The table below lists the density, transverse speed of sound and longitudinal speed of sound of 11 crystals of space group R3 that contain nickel, all calculated with PET-OMat-S in UPET.

| crystal | density (g/cm³) | transverse speed of sound (km/s) | longitudinal speed of sound (km/s) |
|---|---|---|---|
| Al4NiAg3 | 6.5 | 1.337 | 4.25 |
| Ni3SeS | 6.7 | 2.634 | 5.17 |
| ScNi2RuO6 | 5.5 | 3.693 | 7.03 |
| Al5In4Ni6 | 6.7 | 3.123 | 5.46 |
| Al9CoNi5 | 4.8 | 4.130 | 7.11 |
| HfMnNi2O6 | 7.0 | 3.377 | 6.23 |
| NiAuSn2 | 10.0 | 1.545 | 3.51 |
| Al4Co3Ni | 5.9 | 3.419 | 6.49 |
| Al2In7Ni6 | 7.8 | 2.518 | 4.62 |
| Ni4Si3Ge | 6.8 | 2.257 | 5.53 |
| Al4NiCu3 | 5.6 | 2.058 | 5.27 |

If we compare two crystals, the one with the higher transverse speed of sound will in most cases also have the higher longitudinal speed of sound. Ni3SeS and Ni4Si3Ge go against this. Although Ni3SeS has the higher transverse speed of sound of the two (2.634 km/s and 2.257 km/s), its longitudinal speed of sound of 5.17 km/s is lower than the 5.53 km/s of Ni4Si3Ge.